We calculated the effective electron mass and band gap of 9 crystals that contain magnesium. The method was WC, and the program was FLEUR. Structural relaxation was done separately, using r2SCAN. Unlike the other columns, the mean atomic mass is not computed. It is fixed by the composition.

| crystal | electron mass (mₑ) | mean atomic mass (u) | band gap (eV) |
|---|---|---|---|
| Mg2ZrTiO6 (P4/mmm) | 0.282 | 28.4 | 0.65 |
| MgZnO2 (P-3m1) | 0.302 | 30.4 | 1.94 |
| MgZnCd2Te4 (Pm) | 0.086 | 103.1 | 0.94 |
| SrMgTi2O6 (Fm-3m) | 0.563 | 30.4 | 1.92 |
| CaMg2Bi2 (P-3m1) | 0.037 | 101.3 | 0.48 |
| Mg2ZrSnO6 (Fm-3m) | 0.269 | 35.5 | 0.98 |
| MgAl2C2 (P-3m1) | 0.355 | 20.5 | 1.69 |
| Mg2TeSe (R-3m) | 0.244 | 63.8 | 0.51 |
| CaMg2Sb2 (P-3m1) | 0.299 | 66.4 | 0.80 |

Sorting by effective electron mass roughly sorts the crystals by band gap as well. Where the effective electron mass is larger, the band gap is usually larger. Mg2ZrTiO6 and MgZnCd2Te4 run against this trend. Mg2ZrTiO6 has the larger effective electron mass (0.282 mₑ against 0.086 mₑ). Yet its band gap is smaller, at 0.65 eV against 0.94 eV. The tendency also fails for CaMg2Sb2 compared with Mg2ZrSnO6. The effective electron mass is 0.299 mₑ for CaMg2Sb2 and 0.269 mₑ for Mg2ZrSnO6, so CaMg2Sb2 has the larger effective electron mass. The band gap is 0.80 eV for CaMg2Sb2 and 0.98 eV for Mg2ZrSnO6, so that of CaMg2Sb2 is smaller.